For 16 crystals of space group C222, we calculated the bulk modulus, volume per atom and maximum zone-centre phonon frequency without LO shift with SevenNet-0, using SevenNet 0.13.0. The results are given below. No calculation enters the mean atomic mass, which is fixed by the chemical formula.

```
crystal	mean atomic mass (u)	bulk modulus (GPa)	volume per atom (Å³)	max. phonon at Γ, no LO shift (cm⁻¹)
Ti2CO6	22.64	94.18	15.42	1166.6
Zr2HfSiO8	43.08	185.33	13.13	830.2
Ti3TaO8	37.71	156.99	12.19	730.0
Ti3WO8	37.95	162.26	12.25	672.1
Zr2HfNbO8	48.49	154.50	14.44	642.6
Hf2CoNi3Si4	70.43	173.33	13.56	504.3
Al6P5N	27.56	99.56	18.64	440.4
Ga6P5N	48.93	71.61	19.29	341.0
WMo2Si6	60.47	198.44	13.59	334.7
Al8NiCuIr2	60.21	102.84	15.37	309.6
AlIn3Tl2Sb6	125.90	37.26	36.42	255.2
Li4AuPd3Pb4	114.40	41.89	21.51	199.2
CoAuSn8	120.56	51.67	24.60	160.9
NiAuSn8	120.53	52.30	24.75	148.8
AuPtSn8	134.17	53.66	25.63	133.7
AuPdSn8	125.31	49.33	25.63	125.2
```

Crystals with a larger volume per atom tend to have a lower bulk modulus. WMo2Si6 departs from this trend. Its volume per atom is larger than that of Ti3TaO8 (13.59 Å³ against 12.19 Å³), yet its bulk modulus is higher (198.44 GPa against 156.99 GPa).